The following table reports calculated values of the volume per atom, minimum optical phonon frequency and density for 9 crystals that contain zirconium, obtained at the PBE level in VASP.

```
crystal,volume per atom (Å³),min. optical phonon at Γ (cm⁻¹),density (g/cm³)
ZrGeO4 (P4/nbm),10.597,138,6.0
ZrPtSi (half-Heusler),19.201,205,9.1
Mg2ZrSiO6 (R3),10.233,203,4.3
Li2ZrTeO6 (R3),11.044,162,4.9
ZrB2 (P6/mmm),10.289,448,6.1
ZrTe (WC type),24.260,197,7.5
KLaZr2O6 (P4/mmm),14.356,-87,5.3
ZrNbN2 (P-6m2),11.366,155,7.7
Zr2NiPtSi4 (Pm),15.268,79,7.5
```

At one end of the range of volumes per atom stands ZrTe with 24.260 Å³, at the other Mg2ZrSiO6 with 10.233 Å³. The data suggest that the volume per atom is generally larger in crystals whose density is higher. A counterexample is provided by ZrB2, whose density is higher than that of Li2ZrTeO6 (6.1 g/cm³ against 4.9 g/cm³) while its volume per atom is smaller (10.289 Å³ against 11.044 Å³). A crystal's density equals its mean atomic mass divided by its volume per atom. When the mass is expressed in u and the volume in Å³, the result is multiplied by 1.6605 to give g/cm³. The 4 crystals that contain oxygen have a mean volume per atom of 11.558 Å³, compared with 16.077 Å³ for the remainder.

In the table of phonon frequencies, negative values denote imaginary frequencies, and their presence indicates that the structure is not stable in this form.